For 13 crystals of four elements I calculated the density, band gap and volume per atom with r2SCAN+D3(BJ), using the unnamed plane-wave code, and collected the results in the table below. Unlike the other columns, the mean atomic mass is simply worked out from the formula.

| crystal | structure | mean atomic mass (u) | density (g/cm³) | band gap (eV) | volume per atom (Å³) |
|---|---|---|---|---|---|
| Pt2Te2SeS | P3m1 | 126.07 | 9.660 | 0.0 | 21.67 |
| NaGaTeSe | P-6m2 | 74.82 | 3.995 | 0.0 | 31.10 |
| Hf2TeSe2S | P3m1 | 112.43 | 7.236 | 0.0 | 25.80 |
| CaCuSn2O4 | P4mm | 50.63 | 5.813 | 0.0 | 14.46 |
| Ga4TeSeS2 | P3m1 | 68.70 | 4.682 | 0.9 | 24.36 |
| H7C14N2F | P-1 | 9.26 | 1.461 | 0.3 | 10.52 |
| BeCu2GeSe4 | I-4 | 65.58 | 5.473 | 0.7 | 19.90 |
| SiH9C3Cl | P2_1/m | 7.76 | 1.188 | 6.5 | 10.84 |
| Ba2AlRuO6 | Fm-3m | 49.87 | 6.785 | 0.6 | 12.21 |
| Sr3ZrRuO7 | I4mm | 47.26 | 5.631 | 0.0 | 13.94 |
| GaInAsN | Cm | 68.37 | 6.166 | 0.0 | 18.41 |
| ZrSn2Se2S4 | P3m1 | 68.31 | 4.753 | 0.9 | 23.87 |
| AlB3SbN3 | Pmm2 | 27.90 | 3.622 | 0.0 | 12.79 |

The largest volume per atom in the table belongs to NaGaTeSe (31.10 Å³). The smallest belongs to H7C14N2F (10.52 Å³). On the whole, mean atomic mass and volume per atom rise together here. Where the mean atomic mass is higher, the volume per atom is usually larger as well. Pt2Te2SeS and NaGaTeSe go against the trend. The mean atomic mass is higher for Pt2Te2SeS (126.07 u versus 74.82 u), but the volume per atom of Pt2Te2SeS (21.67 Å³) is smaller than that of NaGaTeSe (31.10 Å³).